### Crystals of space group P4/mmm: volume per atom, c-axis product of resistivity and mean free path, electron–phonon coupling constant and c-axis Drude plasma energy

The table lists the volume per atom, c-axis product of resistivity and mean free path, electron–phonon coupling constant and c-axis Drude plasma energy of 13 crystals of space group P4/mmm, calculated with r2SCAN in the unnamed code.

```
crystal,volume per atom (Å³),c-axis product of resistivity and mean free path (×10⁻¹⁶ Ω m²),electron–phonon coupling λ,c-axis Drude plasma energy (eV)
NbCo2Rh,12.67,9.6,0.21,4.91
InNi2Cu,12.91,10.7,0.12,5.57
Ti3Ru2W,14.90,14.4,0.36,4.69
In2Au,23.18,13.6,0.75,6.39
TiAl3Ni2,13.15,16.4,0.27,4.07
AuPdSn4,23.94,10.8,0.63,7.00
ZnNiCu2,11.51,18.8,0.12,4.47
Zr2TiAl,19.93,14.0,1.03,4.30
NbWMo2,16.19,8.2,0.24,7.54
TiAlMo2,15.73,6.4,0.39,6.43
V3W,13.90,4.2,0.95,7.65
Nb3AlCu2,15.41,50.1,0.44,2.20
MgTaPt2,15.82,11.2,0.28,6.23
```

A mean electron–phonon coupling constant of 0.17 holds for the 3 crystals that contain nickel, and one of 0.53 for the others. As a rule, the volume per atom is larger where the electron–phonon coupling constant is larger, with some exceptions. One exception is V3W. It has a larger electron–phonon coupling constant than NbWMo2, 0.95 against 0.24, but a smaller volume per atom, 13.90 Å³ against 16.19 Å³.